The table lists the formation energy and density of 8 crystals that contain gold, calculated with PBEsol in VASP.

```
crystal             formation energy (eV/atom)  density (g/cm³)
TiNi2Au (Heusler)                       −0.345           11.495
Cu3Au (Cu3Au type)                      −0.049           12.550
Ni3Au (Cu3Au type)                       0.076           12.853
Li3Au (P4/mmm)                           0.018            4.803
InAu (P4/mmm)                           −0.126           12.946
GaAu2Sn2Sb (P-4m2)                      −0.097            9.627
InAuN2 (R-3m)                            0.913           11.341
ZrAuPb2 (P4/nmm)                        −0.173           12.802
```

The formation energy and the density of these crystals do not appear to be related in any systematic way. In terms of density, InAu (12.946 g/cm³) and Li3Au (4.803 g/cm³) mark the two ends of the range.